Calculated values of the formation energies follow for 13 crystals of space group P3m1. The method is PBE+D3(BJ), and the program is Quantum ESPRESSO. The mean atomic mass is not a calculated result. It follows from the formula.

```
crystal      formation energy (eV/atom)  mean atomic mass (u)
GaSbN2                            0.193                  54.9
SiPbAs2                           0.141                  96.3
Bi2SbTe3                         −0.168                 153.8
GaIn3Te4                         −0.261                 115.6
GaIn3Te2Se2                      −0.363                 103.4
Ag4I3Cl                          −0.389                 106.0
Ga4Te2SeS                        −0.424                  80.6
Ga2In2Se3S                       −0.515                  79.8
Bi2Te2ICl                        −0.570                 139.3
HgPb2I6                          −0.795                 152.9
ZnPb2I6                          −0.849                 137.9
CdPb2I6                          −0.906                 143.1
Li4I3Cl                          −1.541                  55.5
```

In the table, GaSbN2 has the highest formation energy, at 0.193 eV/atom, and Li4I3Cl has the lowest formation energy, at −1.541 eV/atom. For these crystals, the formation energy gives no clear indication of the mean atomic mass.

Along ZnPb2I6 −0.849 eV/atom, CdPb2I6 −0.906 eV/atom, HgPb2I6 −0.795 eV/atom, one element is replaced by the next in its group, and the formation energy rises at some steps and falls at others. Mean formation energy: −0.842 eV/atom for the 6 crystals that contain iodine, −0.200 eV/atom for the rest. Calculations of this kind do not show whether all of these crystals can be made. Some of them exist only on paper.